Computed shear modulus, Debye temperature and effective electron mass for crystals of three elements

Calculated values of shear modulus, Debye temperature and effective electron mass for 18 crystals of three elements are collected in the table. All calculations used PBE+D3 and were run in SIESTA.

```
crystal          structure  shear modulus (GPa)  elastic Debye temperature (K)  electron mass (mₑ)
B2PN                  Amm2                   78                         826.73               0.601
SiCO4               C222_1                   61                         695.65               0.774
LaAlO3    cubic perovskite                  138                         683.16               0.548
Li4PH               I4_1/a                   16                         498.50               0.331
Li4AsH              I4_1/a                   13                         349.64               0.300
CaMgGe        half-Heusler                   28                         343.65               0.379
KLi3Br4              Pm-3m                   14                         236.42               0.378
LiAuO               I4/mmm                   24                         230.22               0.594
Mg4TeSe3             P-43m                   14                         226.51               0.223
Zn2TeSe               P3m1                   21                         221.03               0.089
NaLi3I4              Pm-3m                   15                         209.13               0.312
MgHgS2               P-4m2                   14                         198.38               0.161
LiGaTe2              I-42d                   16                         197.61               0.226
Rb4ClF3              Pm-3m                   10                         191.55               0.479
Na6CdBr8             Fm-3m                   10                         188.02               0.427
K3LiBr4              Pm-3m                    9                         182.34               0.445
LiInTe2              I-42d                   13                         173.64               0.198
Na6CdI8              Fm-3m                    9                         152.00               0.427
```

B2PN has the highest Debye temperature in the table, at 826.73 K, and Na6CdI8 the lowest, at 152.00 K. Ordered by shear modulus, the crystals fall roughly into the same order of Debye temperature. Compared with Li4AsH, LiGaTe2 has a higher shear modulus (16 GPa against 13 GPa) but a lower Debye temperature (197.61 K against 349.64 K), contrary to the trend. Another counterexample concerns Zn2TeSe and KLi3Br4. Although Zn2TeSe has the higher shear modulus of the two (21 GPa versus 14 GPa), its Debye temperature is lower (221.03 K versus 236.42 K). Crystals that contain oxygen, 3 in number, average 536.34 K in Debye temperature, while the remainder average 279.68 K.